Calculated values of outward shift of the neighbours, defect formation energy and maximum shift of a host atom for point defects in crystals that contain tellurium

In the following table you will find 7 point defects in crystals that contain tellurium together with their outward shift of the neighbours, defect formation energy and maximum shift of a host atom. All of these numbers were calculated with PET-OMat-S+D3(BJ) in UPET.

```
crystal	crystal structure	defect	mean outward shift of neighbours (Å)	defect formation energy (eV)	max. shift of a host atom (Å)
LiInTe2	I-42d	Li vacancy, cell of 31 atoms	-0.2	2.3	0.26
Ga2TeSe	P6_3mc	Ga-on-Te antisite, cell of 32 atoms	0.1	2.2	0.11
Mo4TeSeS6	Cm	S-on-Mo antisite (site 4 of 4), cell of 24 atoms	0.1	4.8	0.12
Bi3SbTe6	R3m	Bi vacancy (site 3 of 3), cell of 29 atoms	0.0	2.0	0.18
Ga3InTe2S2	P3m1	Ga-on-Te antisite (site 2 of 2), cell of 32 atoms	0.1	2.1	0.13
MgZn6Te2Se5	R3m	Se vacancy (site 5 of 5), cell of 41 atoms	-0.3	3.6	0.80
GaTlGe2Te2	R3m	Ga vacancy, cell of 23 atoms	-0.5	2.0	0.75
```

As a tendency, the maximum shift of a host atom falls as the outward shift of the neighbours rises in this table. The Se vacancy in MgZn6Te2Se5 and the Ga vacancy in GaTlGe2Te2 go against this: with -0.3 Å against -0.5 Å, the Se vacancy in MgZn6Te2Se5 has the larger outward shift of the neighbours, while its maximum shift of a host atom (0.80 Å) is larger than that of the Ga vacancy in GaTlGe2Te2 (0.75 Å). For these neutral defects, the energies refer to atoms exchanged with the pure elements.